**Band gaps of crystals of three elements**

Below you find the band gaps of 8 crystals of three elements. None of these values were measured. They were calculated with vdW-DF-cx in Quantum ESPRESSO. The crystal structures were relaxed before these calculations. This was done with another method, r2SCAN+rVV10. The average atomic mass is given for reference. It follows from the formula of each crystal.

| crystal | structure | mean atomic mass (u) | band gap (eV) |
|---|---|---|---|
| WMo3Te8 | Imm2 | 124 | 0.73 |
| ScB2N3 | Fmm2 | 18 | 0.80 |
| In4GeTe7 | P-3m1 | 119 | 0.00 |
| InB2N3 | Fmm2 | 30 | 2.03 |
| AlB2N3 | Fmm2 | 15 | 2.85 |
| SnSb2Te4 | R-3m | 125 | 0.23 |
| GaB2N3 | Fmm2 | 22 | 2.80 |
| Sc4GeTe7 | P-3m1 | 95 | 0.47 |

Now compare the mean atomic mass with the band gap. Crystals with a higher mean atomic mass mostly have a smaller band gap. This is a tendency, not a strict rule. Here is one exception. The mean atomic mass of WMo3Te8 is 124 u, and that of In4GeTe7 is 119 u. So WMo3Te8 has the higher mean atomic mass. But the band gap of WMo3Te8 is larger: 0.73 eV, compared with 0.00 eV for In4GeTe7. Let us start with the band gap. AlB2N3 has the largest band gap in the table, at 2.85 eV. In4GeTe7 has the smallest, at 0.00 eV.